# A table of formation energy, volume per atom and density for crystals of space group I4_1/a

Calculated formation energy, volume per atom and density are given for 10 crystals of space group I4_1/a, using PBEsol as implemented in CP2K.

```
crystal  formation energy (eV/atom)  volume per atom (Å³)  density (g/cm³)
BaMoS4                      −1.0096                 28.00              3.6
WBiO4                       −1.6470                 14.19              8.9
BaMoSe4                     −0.7167                 31.85              4.8
MoPbO4                      −1.8556                 15.17              6.7
LaNbO4                      −3.1772                 14.01              5.8
HfGeSe4                     −0.6167                 22.76              6.9
BaMoO4                      −2.5767                 16.87              4.9
WPO4                        −1.3135                  9.42              8.2
HfGeS4                      −0.8913                 19.09              5.5
YTaO4                       −3.3838                 12.09              7.6
```

With 8.9 g/cm³, the density of WBiO4 is the highest in the set. At the other end, BaMoS4 has 3.6 g/cm³. Where the volume per atom is larger, the density is usually lower.

This does not hold for WBiO4 and YTaO4: WBiO4 has the larger volume per atom (14.19 Å³ against 12.09 Å³), but its density is higher (8.9 g/cm³ against 7.6 g/cm³). The higher density of WBiO4 compared with YTaO4, despite more volume per atom, follows from its heavier atoms: the mean atomic mass is 76 u against 56 u. Density is mean atomic mass divided by volume per atom. Likewise, HfGeSe4 shows a larger volume per atom than LaNbO4 (22.76 Å³ versus 14.01 Å³), while its density (6.9 g/cm³) is higher than that of LaNbO4 (5.8 g/cm³). Although HfGeSe4 has the larger volume per atom, it is the denser of the two. The reason is its higher mean atomic mass, 95 u against 49 u for LaNbO4, since density equals mean atomic mass over volume per atom. On average, density is 4.4 g/cm³ for the 3 crystals that contain barium and 7.1 g/cm³ for the rest. Nearly the same volume per atom (14.19 Å³, 14.01 Å³) does not imply similar density, as WBiO4 (8.9 g/cm³) and LaNbO4 (5.8 g/cm³) show. Replacing one element by its heavier group neighbour shifts density without a consistent direction: BaMoO4 4.9 g/cm³, BaMoS4 3.6 g/cm³, BaMoSe4 4.8 g/cm³.